## Table of Poisson's ratio and density for crystals of four elements

Calculations with PET-OMat-S+D3(BJ) in UPET gave the Poisson's ratio and density listed here for 8 crystals of four elements. The column of mean atomic mass is derived from the formula alone and involves no calculation.

| crystal | Poisson's ratio | density (g/cm³) | mean atomic mass (u) |
|---|---|---|---|
| RbKMn2F6 (Fm-3m) | 0.29 | 3.74 | 35 |
| LaSc5GaN7 (Cm) | 0.27 | 5.21 | 38 |
| SrCa2MgSi2 (Pmc2_1) | 0.22 | 2.69 | 41 |
| ZrHfP2Cl2 (Pm) | 0.23 | 4.92 | 67 |
| AlGa2In3As6 (P1) | 0.29 | 5.20 | 80 |
| Hf2Sn2Se5S3 (Cm) | 0.25 | 6.23 | 90 |
| GaInTeSe (R3m) | 0.25 | 5.51 | 98 |
| Sb4Te3Se2S (Cm) | 0.27 | 6.16 | 106 |

The Poisson's ratio and the mean atomic mass show no clear relation in this table.